Calculated minimum direct gaps of crystals that contain titanium

The table lists the minimum direct gaps of 6 crystals that contain titanium, calculated with LDA in Quantum ESPRESSO 7.5. The crystal structures were relaxed beforehand with PBE+D3(BJ). No calculation is needed for the mean atomic mass, which is determined by the formula.

| crystal | mean atomic mass (u) | minimum direct gap (eV) |
|---|---|---|
| TiSn4S10 (P-3m1) | 56.22 | 0.516 |
| HfTiCl8 (P2) | 51.00 | 2.322 |
| ZrHfTi2O8 (Pmm2) | 41.12 | 2.199 |
| Ti3SnN4Cl4 (Cmm2) | 38.34 | 1.139 |
| HfTiF8 (P2) | 37.83 | 4.597 |
| ZrTiO4 (P-3m1) | 33.85 | 2.366 |

The largest minimum direct gap here belongs to HfTiF8 (4.597 eV), and the smallest to TiSn4S10 (0.516 eV). There is a broad tendency for the mean atomic mass to fall as the minimum direct gap rises, with some exceptions. The tendency does not hold for HfTiCl8 and Ti3SnN4Cl4. Although HfTiCl8 has a larger minimum direct gap (2.322 eV, against 1.139 eV for Ti3SnN4Cl4), its mean atomic mass of 51.00 u is higher than the 38.34 u of Ti3SnN4Cl4. The 3 crystals that contain hafnium have a mean minimum direct gap of 3.039 eV. For the remainder the mean is 1.340 eV.